## Table of lattice parameter c, density, volume per atom and minimum direct gap for crystals of space group I4/mmm that contain oxygen

The following lattice parameter c, density, volume per atom and minimum direct gap of 8 crystals of space group I4/mmm that contain oxygen come from calculations I ran in SIESTA with PBEsol+D3.

```
crystal       c (Å)  density (g/cm³)  volume per atom (Å³)  minimum direct gap (eV)
Ba2Zn3As2O2  19.167            6.618                 18.19                      0.5
Ba4As2O      17.042            5.354                 31.69                      0.7
Na2HgO2      13.267            6.308                 14.67                      1.7
Li2Ag2I2O    14.256            5.822                 20.35                      2.1
Ba2GeO4      12.909            6.651                 14.67                      2.7
K2Li2I2O     13.444            3.140                 27.34                      2.8
Ca2ZnCl2O2   14.136            3.778                 15.60                      3.3
Na2Li2I2O    14.041            3.721                 21.02                      3.4
```

As a rule, a larger volume per atom goes with a lower density here, with some exceptions. The tendency does not hold for Ba4As2O and Na2Li2I2O. Although Ba4As2O has the larger volume per atom, 31.69 Å³ compared with 21.02 Å³, its density of 5.354 g/cm³ is higher than the 3.721 g/cm³ of Na2Li2I2O. I attribute the higher density of Ba4As2O to its heavier atoms: the mean atomic mass is 102.2 u for Ba4As2O and 47.1 u for Na2Li2I2O. Density is the mean atomic mass over the volume per atom, so this difference outweighs the larger volume per atom of Ba4As2O.